## Calculated values of volume per atom and density, crystals of space group P4/mmm

This table collects calculated volume per atom and density for 12 crystals of space group P4/mmm. The calculations used optB88-vdW and were carried out in VASP 6.6.1. Unlike the other columns, the mean atomic mass follows from the formula alone.

\begin{tabular}{lrrr}
\hline
crystal & volume per atom (Å³) & density (g/cm³) & mean atomic mass (u) \\
\hline
CdPbI4 & 39.03 & 5.866 & 137.9 \\
Cs2SnPbCl6 & 35.26 & 3.788 & 80.4 \\
Pb2TeS & 31.38 & 7.593 & 143.5 \\
SnPb3S4 & 26.47 & 6.812 & 108.6 \\
Ga2TeS & 22.62 & 5.490 & 74.8 \\
MnPt & 15.04 & 13.805 & 125.0 \\
Ga2PN & 13.85 & 5.528 & 46.1 \\
Ba2TiNbO6 & 13.52 & 6.283 & 51.1 \\
SrCuO2 & 13.42 & 5.665 & 45.8 \\
Cu5Ag & 12.95 & 9.095 & 70.9 \\
Al2PN & 12.68 & 3.240 & 24.7 \\
MnNi6Pt & 11.73 & 10.659 & 75.3 \\
\hline
\end{tabular}

As a rule, the mean atomic mass rises as the volume per atom rises, although individual crystals deviate. One exception is Ga2PN compared with MnNi6Pt. Its volume per atom of 13.85 Å³ exceeds the 11.73 Å³ of MnNi6Pt, while its mean atomic mass of 46.1 u is lower than the 75.3 u of MnNi6Pt. Splitting the table, the 4 crystals that contain lead give a mean volume per atom of 33.03 Å³ and the others a mean of 14.48 Å³. CdPbI4 shows the largest volume per atom in the table (39.03 Å³). The smallest volume per atom belongs to MnNi6Pt (11.73 Å³).